# Calculated volume per atom and density of states near the Fermi level of crystals of space group I4/mmm

This table holds the volume per atom and density of states near the Fermi level that I calculated for 13 crystals of space group I4/mmm. The calculations were done with vdW-DF-cx in SIESTA 5.4.2.

```
crystal	volume per atom (Å³)	DOS within 0.2 eV of the Fermi level (states/eV per atom)
YNi2B2C	10.67	0.481
CoCu2	11.18	0.845
Zr2HfCN2	12.10	0.256
P2SeO2	12.84	0.143
YPd2Si2	16.93	0.487
LaNi2Ge2	17.08	0.814
MgAg6	17.25	0.281
SrNi2Ge2	17.45	0.648
Si2Sn	19.62	0.464
Li2TlSe2	22.45	0.522
BiI2	33.14	0.608
Nb2S5	33.79	0.449
Nb2Se5	39.42	0.525
```

Comparing the volume per atom with the density of states near the Fermi level, I find no consistent pattern. Of all the crystals, Nb2Se5 has the largest volume per atom, at 39.42 Å³, and YNi2B2C has the smallest, at 10.67 Å³.